## Calculated interlayer binding energy and mean nearest-neighbour distance of sheets that contain selenium

The following values are calculated, not measured: interlayer binding energy and mean nearest-neighbour distance for 7 sheets that contain selenium, obtained with LDA in VASP.

| crystal | form | binding energy of the two layers (J/m²) | mean nearest-neighbour distance (Å) |
|---|---|---|---|
| WSeS | turned 180°, S over a hollow | 0.1540 | 2.43 |
| PtSe2 | parallel, Se over Se | 0.0945 | 2.49 |
| NbSeS | parallel, Se over S | 0.1555 | 2.50 |
| WSe2 | turned 180°, Se over W | 0.2167 | 2.51 |
| ZrSeS | turned 180°, Se over S | 0.1128 | 2.57 |
| NbSe2 | turned 180°, Se over a hollow | 0.3596 | 2.58 |
| PbSe | turned 180°, Pb over a hollow | 0.3076 | 2.79 |

The mean nearest-neighbour distance and the interlayer binding energy broadly rise together. Crystals with a larger mean nearest-neighbour distance mostly also have a higher interlayer binding energy. Compare ZrSeS with NbSeS. The mean nearest-neighbour distance is 2.57 Å for ZrSeS and 2.50 Å for NbSeS, so it is larger for ZrSeS, yet the interlayer binding energy of ZrSeS, 0.1128 J/m², is lower than the 0.1555 J/m² of NbSeS. For ZrSeS the mean nearest-neighbour distance is 2.57 Å, and for NbSe2 it is 2.58 Å, so the two are close. Their interlayer binding energies, however, are 0.1128 J/m² and 0.3596 J/m². WSeS shows the smallest mean nearest-neighbour distance (2.43 Å), and PbSe the largest (2.79 Å).